For 11 films that contain lead the table gives band gap, electron affinity and ionisation energy. The numbers were calculated with LDA, run in GPAW. Before these calculations, the structures had been relaxed with PBEsol.

| crystal | crystal structure | film | band gap (eV) | electron affinity (eV) | ionisation energy (eV) |
|---|---|---|---|---|---|
| Cd3Ge5Pb2N10(11-20) | – | 8 Å, Pb at the surface | 0.503 | 4.448 | 5.0 |
| Pb3Te2S(100) | I4/mmm | 8.9 Å | 0.672 | 4.095 | 4.8 |
| PbTe(001) | rock salt | 9.7 Å | 0.715 | 4.040 | 4.8 |
| BaPbTe2(110) | – | 10 Å, Pb at the surface | 0.730 | 4.786 | 5.5 |
| Pb3SeS2(001) | Immm | 12.7 Å | 0.865 | 3.674 | 4.5 |
| Pb2TeSe(11-20) | R-3m | 8.9 Å | 0.903 | 3.904 | 4.8 |
| CdPbS2(100) | Pmn2_1 | 3.9 Å | 1.252 | 4.200 | 5.5 |
| Pb2SeS(11-20) | R-3m | 4.2 Å | 1.528 | 3.338 | 4.9 |
| ZrTiPb2O6(010) | Amm2 | 12.0 Å | 2.301 | 3.461 | 5.8 |
| PbCl2(010) | Pnma | 6.7 Å | 2.582 | 4.571 | 7.2 |
| WPbO4(001) | I4_1/a | 11.9 Å | 2.839 | 4.529 | 7.4 |

WPbO4(001) has the highest ionisation energy in the table, 7.4 eV, while Pb3SeS2(001) has the lowest, 4.5 eV. A higher ionisation energy usually comes with a larger band gap here, with some exceptions.

Take Cd3Ge5Pb2N10(11-20) and Pb3SeS2(001): the ionisation energy is higher for Cd3Ge5Pb2N10(11-20) (5.0 eV against 4.5 eV), but the band gap is smaller (0.503 eV against 0.865 eV). The 3 crystals that contain selenium have a mean ionisation energy of 4.7 eV. For the others it is 5.8 eV.